The following table holds the longitudinal speed of sound, volume per atom, transverse speed of sound and elastic constant C13 of 9 crystals that contain cobalt. The values come from calculations in LAMMPS 22 Jul 2025 with MEAM.

```
crystal	structure	longitudinal speed of sound (km/s)	volume per atom (Å³)	transverse speed of sound (km/s)	C13 (GPa)
MnFeCo6	P4/mmm	5.950	11.244	3.01	164.8
Mn4FeCo3	P4/mmm	5.261	11.525	2.23	157.5
CoNi4	I4/m	5.977	10.977	3.23	155.0
CrCo3	R-3m	5.875	11.206	2.78	154.7
FeCoNi	I4mm	5.821	11.340	2.88	148.3
CoCu	NiAs type	5.729	11.606	2.78	147.9
CoCu	WC type	5.673	11.612	2.69	146.6
Fe4Co3	R3	5.927	11.532	2.73	130.5
Mn2Fe3Co3	R-3m	5.932	11.654	2.88	104.6
```

Ordering the crystals by transverse speed of sound shows that the longitudinal speed of sound is generally higher where the transverse speed of sound is higher. Compared with Fe4Co3, FeCoNi has a higher transverse speed of sound (2.88 km/s against 2.73 km/s) but a longitudinal speed of sound that is lower (5.821 km/s against 5.927 km/s). This pair runs against the tendency. The longitudinal speed of sound is highest for CoNi4, at 5.977 km/s, and lowest for Mn4FeCo3, at 5.261 km/s.